Band gap and ionisation energy computed for films that contain indium

Using the unnamed code at the r2SCAN level, we obtain the band gap and ionisation energy for 7 films that contain indium. The table below summarizes them.

| crystal | crystal structure | film | band gap (eV) | ionisation energy (eV) |
|---|---|---|---|---|
| LaInCu2O4(010) | C2/m | 5.5 Å | 1.33 | 4.0 |
| ScInS2(11-20) | P6_3/mmc | 5.5 Å | 1.25 | 4.5 |
| YSc3Ga2In3N9(010) | – | 7 Å, Ga at the surface | 0.81 | 4.8 |
| In3SbAsP(100) | Imm2 | 8.7 Å | 0.91 | 4.9 |
| GaIn4As5(010) | Imm2 | 10.8 Å | 0.95 | 5.1 |
| AlInSbAs(11-20) | P3m1 | 6.5 Å | 1.05 | 5.3 |
| InGaZnO4(11-20) | R3m | 8.2 Å | 1.89 | 6.2 |

For the band gap, InGaZnO4(11-20) marks the upper end of the table at 1.89 eV, and YSc3Ga2In3N9(010) marks the lower end at 0.81 eV. The data reveal no systematic link between the ionisation energy and the band gap.